Computed density, formation energy and mean nearest-neighbour distance for crystals of space group P3m1

Calculated density, formation energy and mean nearest-neighbour distance (method PBEsol, code VASP 6.6.1) are tabulated for 10 crystals of space group P3m1.

```
crystal     density (g/cm³)  formation energy (eV/atom)  mean nearest-neighbour distance (Å)
Al5InAsN5               4.3                       −0.92                                1.942
SiGe2C3                 5.0                        0.26                                1.810
Cd6TeS5                 5.1                       −0.55                                2.545
NaCu4Se2S2              5.2                       −0.34                                2.353
Ni3Si5Sb                5.6                       −0.34                                2.334
In2B2Sb3P               5.8                        0.31                                2.314
In4AuPd3               10.7                       −0.18                                2.739
Al3Ag6Au5              12.3                       −0.09                                2.765
Cu2AgAu                12.5                        0.07                                2.591
Ta4WCN4                15.2                       −0.98                                2.192
```

The highest formation energy belongs to In2B2Sb3P and the lowest formation energy to Ta4WCN4. Sorting by formation energy leaves the mean nearest-neighbour distance without a recognizable pattern.